# Crystals of space group Fm-3m that contain oxygen: minimum direct gap, lattice parameter a, minimum optical phonon frequency and maximum zone-centre phonon frequency without LO shift

Computed with r2SCAN (VASP 6.6.1): minimum direct gap, lattice parameter a, minimum optical phonon frequency and maximum zone-centre phonon frequency without LO shift for 9 crystals of space group Fm-3m that contain oxygen.

| crystal | minimum direct gap (eV) | a (Å) | min. optical phonon at Γ (cm⁻¹) | max. phonon at Γ, no LO shift (cm⁻¹) |
|---|---|---|---|---|
| Sr6GeO8 | 2.25 | 10.04 | 74.17 | 494 |
| Ca6GeO8 | 3.24 | 9.43 | 137.69 | 532 |
| Ba2BiAsO6 | 3.04 | 8.34 | 60.15 | 694 |
| Ba2BiPO6 | 3.45 | 8.16 | 108.78 | 740 |
| Ba2HfPbO6 | 2.81 | 8.45 | −67.11 | 766 |
| MgPb2TeO6 | 3.41 | 7.98 | −97.64 | 776 |
| Ba2YNbO6 | 3.52 | 8.46 | −79.56 | 808 |
| Ba2CaWO6 | 3.29 | 8.42 | −81.83 | 844 |
| Ba2CdWO6 | 3.67 | 8.38 | −82.35 | 846 |

The minimum direct gap and the maximum zone-centre phonon frequency without LO shift tend to move together: larger minimum direct gap, higher maximum zone-centre phonon frequency without LO shift. One exception is Ca6GeO8. Its minimum direct gap is larger than that of Ba2HfPbO6 (3.24 eV vs 2.81 eV), but its maximum zone-centre phonon frequency without LO shift is lower (532 cm⁻¹ vs 766 cm⁻¹). Ba2CdWO6 tops the table in minimum direct gap with 3.67 eV, while Sr6GeO8 sits at the bottom with 2.25 eV. The negative values here mark imaginary phonon frequencies, and those mean the structure isn't stable in this form.